# Crystals that contain germanium and their mean nearest-neighbour distance and density

The table below lists the mean nearest-neighbour distance and density of 7 crystals that contain germanium, calculated with LAK in VASP. Unlike the other columns, the mean atomic mass follows from the formula alone and was not calculated.

```
crystal,structure,mean atomic mass (u),mean nearest-neighbour distance (Å),density (g/cm³)
TiPtSiGe,Pm,85.92,2.5560,8.7
NiGe,Pnma,65.66,2.3579,7.8
Si3Ge3PbC,Pmm2,65.17,2.2611,5.2
HfGeO3,R3m,59.82,2.0014,7.0
Si2Ge,P3m1,42.93,2.3916,3.3
Ca6SiGeN2,Fm-3m,36.92,2.6064,2.7
SiGeO4,Cmmm,27.45,1.8086,5.3
```

At 8.7 g/cm³, the density of TiPtSiGe is the highest in the table, while Ca6SiGeN2 has the lowest, 2.7 g/cm³. Where the density is higher, the mean atomic mass is in most cases higher too. Compared with Si2Ge, SiGeO4 has the higher density (5.3 g/cm³ against 3.3 g/cm³), but its mean atomic mass, 27.45 u, is lower than the 42.93 u of Si2Ge. The lower density of Si2Ge comes from its volume per atom, 21.43 Å³ compared with 8.62 Å³ for SiGeO4. This outweighs its heavier atoms.